### Calculated formation energies across crystals that contain magnesium

Calculations with PBE+D3(BJ) in ABINIT supply the formation energies of the 6 crystals that contain magnesium gathered in the following table. The mean atomic mass is given by the chemical formula alone and was not calculated.

```json
[
  {"crystal": "Mg2PI", "structure": "P3m1", "formation energy (eV/atom)": -0.690, "mean atomic mass (u)": 52},
  {"crystal": "MgHgI4", "structure": "P2_1/m", "formation energy (eV/atom)": -0.935, "mean atomic mass (u)": 122},
  {"crystal": "MgCdI4", "structure": "P2_1/m", "formation energy (eV/atom)": -1.077, "mean atomic mass (u)": 107},
  {"crystal": "MgI2", "structure": "CdI2 type", "formation energy (eV/atom)": -1.387, "mean atomic mass (u)": 93},
  {"crystal": "MgCdCl4", "structure": "C2/m", "formation energy (eV/atom)": -1.602, "mean atomic mass (u)": 46},
  {"crystal": "MgCl2", "structure": "CdI2 type", "formation energy (eV/atom)": -2.014, "mean atomic mass (u)": 32}
]
```

A higher mean atomic mass is, for the most part, accompanied by a higher formation energy. Against this tendency, MgCdI4 has a higher mean atomic mass than Mg2PI (107 u against 52 u) but a lower formation energy (-1.077 eV/atom against -0.690 eV/atom). Of the crystals listed, Mg2PI has the highest formation energy, -0.690 eV/atom, and MgCl2 the lowest, -2.014 eV/atom.